In this experiment 13 palladium-doped crystals were calculated with PET-OMat-S in UPET, and their change in volume per atom, distance to the site's neighbours and substitution energy are set out below.

```
crystal   crystal structure                                                             defect  change in volume (%)  mean distance to neighbours (Å)  substitution energy (eV)
Nb3Ir                 Pm-3n                                         Pd-doped, cell of 32 atoms                   0.2                             2.92                      1.17
Ag                      fcc                                         Pd-doped, cell of 27 atoms                  −0.6                             2.92                     −0.26
Ir                      fcc                                         Pd-doped, cell of 27 atoms                   0.2                             2.76                      0.42
MgAlAg2             Heusler                                         Pd-doped, cell of 32 atoms                  −0.8                             2.75                     −1.39
SrCu2Sb2               Cmme                                         Pd-doped, cell of 30 atoms                   0.4                             2.72                     −1.01
Cu3Au            Cu3Au type                                         Pd-doped, cell of 32 atoms                  −0.6                             2.64                     −0.28
AlCu                   C2/m                                         Pd-doped, cell of 30 atoms                   1.0                             2.64                     −1.29
Al2Pt                I4/mmm  Pd-doped, +1% biaxial strain in the (001) plane, cell of 24 atoms                  −0.2                             2.59                      0.80
CoCu              NiAs type                                         Pd-doped, cell of 36 atoms                   1.1                             2.56                     −0.14
TaCo2           cubic Laves                                         Pd-doped, cell of 24 atoms                   1.9                             2.46                      0.36
CoCuSi4                R-3m                                         Pd-doped, cell of 24 atoms                   1.2                             2.46                     −1.15
CoSi2                  R-3m  Pd-doped, −1% biaxial strain in the (111) plane, cell of 24 atoms                   2.5                             2.45                      0.67
CuSbS2                 Pnma                                         Pd-doped, cell of 32 atoms                   0.7                             2.44                      0.66
```

The distance to the site's neighbours and the change in volume per atom broadly run against each other: crystals whose distance to the site's neighbours is larger mostly have a smaller change in volume per atom. A departure from this is found for Pd-doped Nb3Ir and Pd-doped Cu3Au. Although the distance to the site's neighbours of Pd-doped Nb3Ir is larger (2.92 Å versus 2.64 Å), its change in volume per atom is larger (0.2 % versus −0.6 %). A mean change in volume per atom of 1.7 % is found for the 4 crystals that contain cobalt, and of 0.0 % for the rest. Pd-doped CoSi2 and Pd-doped CuSbS2 are close in distance to the site's neighbours, at 2.45 Å and 2.44 Å, yet distinctly apart in change in volume per atom, at 2.5 % and 0.7 %. The defects considered carry no charge. Their energies are stated for atoms exchanged with the pure elements.